### Crystals of space group Fm-3m: calculated longitudinal speed of sound and minimum optical phonon frequency

The table below lists the longitudinal speed of sound and minimum optical phonon frequency of 12 crystals of space group Fm-3m, calculated at the PET-OMat-S level with UPET 0.3.1. The column of mean atomic masses is derived from the formulas and is not a result of the calculations.

```
crystal    mean atomic mass (u)  longitudinal speed of sound (km/s)  min. optical phonon at Γ (cm⁻¹)
Nd2AlFeO6                 46.73                                 7.1                           -217.1
Sr2PdWO6                  56.15                                 5.4                           -182.8
Ba2YNbO6                  55.25                                 6.3                            -77.2
AlAg7                     97.76                                 3.7                             37.0
AlPd7                     96.49                                 4.5                             45.0
Ca6SnBiN2                 59.62                                 5.2                             78.9
Ir7W                     191.17                                 5.3                             88.5
Cu7Ge                     64.68                                 4.5                             94.0
Mn8N                      50.39                                 5.9                            110.0
NiCu7                     62.94                                 5.0                            117.6
Ba2MgTeO6                 52.26                                 5.7                            118.0
NbMo3                     95.19                                 6.0                            209.0
```

Of all entries, Nd2AlFeO6 shows the highest longitudinal speed of sound, 7.1 km/s, and AlAg7 the lowest, 3.7 km/s. A lower longitudinal speed of sound is mostly found in crystals whose mean atomic mass is higher.

This trend does not hold for every pair, however. Of Ir7W and Cu7Ge, Ir7W has the higher mean atomic mass (191.17 u against 64.68 u), yet its longitudinal speed of sound (5.3 km/s) is higher than that of Cu7Ge (4.5 km/s). Another case of this kind is NbMo3, whose mean atomic mass of 95.19 u exceeds the 56.15 u of Sr2PdWO6, yet whose longitudinal speed of sound of 6.0 km/s is higher than the corresponding 5.4 km/s. AlPd7 and NbMo3 are almost equal in mean atomic mass, at 96.49 u and 95.19 u, but their longitudinal speeds of sound of 4.5 km/s and 6.0 km/s are clearly distinct. The 4 crystals that contain oxygen have a mean longitudinal speed of sound of 6.1 km/s, while the remaining ones average 5.0 km/s. Following common practice, imaginary phonon frequencies appear in the table with a negative sign. A structure with such a mode is not stable in the form in which it was computed.